Calculated bulk modulus, mean nearest-neighbour distance, maximum zone-centre phonon frequency without LO shift and formation energy of crystals that contain barium

We compute the bulk modulus, mean nearest-neighbour distance, maximum zone-centre phonon frequency without LO shift and formation energy of 10 crystals that contain barium with MACE-MPA-0, using MACE, and collect the results in the table below.

```
crystal	structure	bulk modulus (GPa)	mean nearest-neighbour distance (Å)	max. phonon at Γ, no LO shift (cm⁻¹)	formation energy (eV/atom)
Ba2TaAlO6	Fm-3m	160.1	2.169	742	-3.1353
Ba2ZrHfN4	P4mm	107.2	2.268	683	-1.3558
Ba2AlOsS6	Fm-3m	72.7	2.593	360	-0.9531
BaSn2PbO6	Pmm2	119.1	2.204	622	-1.9303
BaSc2Si2O8	P-3c1	66.1	1.778	1063	-3.2943
BaMnPbSb	Imm2	35.6	3.100	163	-0.2763
BaCa2PbSe	P4/mmm	25.3	3.082	214	-0.8977
Ba4TeSe3	Pm-3m	35.4	3.390	122	-1.9644
BaAlGaTe4	I222	19.5	2.803	297	-0.8690
BaMnBiP	I4/mmm	32.1	2.867	259	-0.5395
```

A larger mean nearest-neighbour distance mostly goes with a lower bulk modulus in this set. The trend does not hold for BaMnPbSb and BaAlGaTe4. Although the mean nearest-neighbour distance of BaMnPbSb is larger (3.100 Å against 2.803 Å), its bulk modulus is higher (35.6 GPa against 19.5 GPa). We find a further counterexample in Ba2ZrHfN4 and BaSc2Si2O8. With 2.268 Å, Ba2ZrHfN4 has the larger mean nearest-neighbour distance, while BaSc2Si2O8 reaches 1.778 Å. The bulk modulus of Ba2ZrHfN4, however, is higher, at 107.2 GPa compared with 66.1 GPa for BaSc2Si2O8.